I ran rev-vdW-DF2 calculations in VASP 6.6.1 for 12 crystals that contain thallium, and the table below gives the formation energy, volume per atom and minimum direct gap that came out of them.

```
crystal            formation energy (eV/atom)  volume per atom (Å³)  minimum direct gap (eV)
GaTlO2 (P4mm)                          -1.071                18.241                      1.4
Tl2NCl (Pmn2_1)                         0.011                24.018                      0.7
GaTlBr2Cl2 (C2/m)                      -1.058                27.084                      1.9
Tl3AsSeS2 (Cm)                         -0.357                27.670                      0.9
Al2InTlBr8 (P-1)                       -1.179                29.658                      2.2
AlTlBr4 (C2/m)                         -1.206                29.733                      2.9
Tl2ICl (Amm2)                          -0.947                35.487                      1.6
TlI (CsCl type)                        -0.856                37.066                      1.9
TlI (Cmcm)                             -0.865                38.963                      2.0
TlI (rock salt)                        -0.862                42.583                      2.0
TlI (P6_3/mmc)                         -0.760                53.017                      2.7
TlI (zinc blende)                      -0.680                59.906                      2.6
```

The minimum direct gap and the volume per atom broadly go together here, so that a larger minimum direct gap usually comes with a larger volume per atom. Not every pair fits, though. AlTlBr4 has a minimum direct gap of 2.9 eV and TlI (rock salt) one of 2.0 eV, so AlTlBr4 is the one with the larger minimum direct gap, and still its volume per atom of 29.733 Å³ is smaller than the 42.583 Å³ of TlI (rock salt).

No crystal in the table has a minimum direct gap above that of AlTlBr4, which is 2.9 eV, or below that of Tl2NCl, which is 0.7 eV. The 3 crystals that contain chlorine have a mean minimum direct gap of 1.4 eV, while the others average 2.1 eV.